### Crystals that contain antimony: Poisson's ratio, effective electron mass, longitudinal speed of sound and shear modulus

The table lists the Poisson's ratio, effective electron mass, longitudinal speed of sound and shear modulus of 11 crystals that contain antimony, which we calculate with r2SCAN in GPAW.

```
crystal                Poisson's ratio  electron mass (mₑ)  longitudinal speed of sound (km/s)  shear modulus (GPa)
CsNa2Sb (Heusler)               0.3016               0.306                                2.85                    9
Na3Sb (P6_3/mmc)                0.2314               0.119                                3.82                   14
GaSb (zinc blende)              0.2358               0.026                                4.28                   35
LiLuRhSb (F-43m)                0.2824               0.321                                4.35                   55
GaAlSb2 (P-4m2)                 0.2462               0.129                                4.54                   34
ScPtSb (half-Heusler)           0.2906               1.094                                4.64                   59
AlSb (zinc blende)              0.2561               0.302                                4.87                   33
ZnSiSbAs (I2_12_12_1)           0.2424               0.095                                4.92                   41
Al3GaSb2As2 (Pm)                0.2556               0.120                                5.12                   38
Al2SbAs (P3m1)                  0.2599               0.135                                5.31                   36
NbFeSb (half-Heusler)           0.2871               0.327                                5.86                   88
```

The effective electron mass reaches its maximum for ScPtSb (1.094 mₑ) and its minimum for GaSb (0.026 mₑ). Crystals with a larger effective electron mass mostly have a higher Poisson's ratio as well. An exception is NbFeSb, whose effective electron mass of 0.327 mₑ is larger than that of CsNa2Sb (0.306 mₑ), while its Poisson's ratio, 0.2871, is lower than that of CsNa2Sb, 0.3016.